For 8 crystals of space group F-43m, the table gives the density and mean nearest-neighbour distance that UPET yields at the PET-OMat-S+D3(BJ) level. We derive the mean atomic mass from the formula, not from the calculations.

```
crystal	density (g/cm³)	mean atomic mass (u)	mean nearest-neighbour distance (Å)
KClO4	2.2	23	1.74
BeMoO4	2.4	28	1.64
Al5CuS8	3.1	32	2.29
KSrHfBiO6	7.0	61	2.24
CsRbScTlCl6	3.4	68	2.82
Al4FeHgSe8	5.4	71	2.51
In2AsP	5.2	84	2.58
ReTeS	9.2	115	2.50
```

The mean nearest-neighbour distance reaches its maximum for CsRbScTlCl6 (2.82 Å) and its minimum for BeMoO4 (1.64 Å). Where the mean atomic mass is higher, the mean nearest-neighbour distance is usually larger too. One exception involves ReTeS and CsRbScTlCl6. The mean atomic mass of ReTeS is higher (115 u against 68 u), but its mean nearest-neighbour distance is smaller (2.50 Å against 2.82 Å).